This brief covers 6 crystals of space group Cmm2 that contain sulfur. The lattice parameter a and lattice parameter b in the table come from my SevenNet-0+D3(BJ) calculations in SevenNet 0.13.0. Mean atomic masses come from the chemical formulas and are not part of the computed results.

| crystal | mean atomic mass (u) | a (Å) | b (Å) |
|---|---|---|---|
| ZnIn2Se2S2 | 73.87 | 7.97 | 8.094 |
| ZnAl2Se2S2 | 48.77 | 7.38 | 7.534 |
| Zn3CdSe2S2 | 66.33 | 7.94 | 7.994 |
| ZrHfTi2S8 | 51.83 | 8.37 | 8.378 |
| ZnGa2Se2S2 | 60.98 | 7.47 | 7.600 |
| Sc2ZnSe2S2 | 53.91 | 7.91 | 8.237 |

ZrHfTi2S8 has the largest lattice parameter a here (8.37 Å), while ZnAl2Se2S2 has the smallest (7.38 Å). On the whole, the lattice parameter b follows the lattice parameter a: a larger lattice parameter a mostly comes with a larger lattice parameter b. Compare ZnIn2Se2S2 with Sc2ZnSe2S2: ZnIn2Se2S2 has the larger lattice parameter a (7.97 Å versus 7.91 Å), but a lattice parameter b (8.094 Å) that is smaller than that of Sc2ZnSe2S2 (8.237 Å).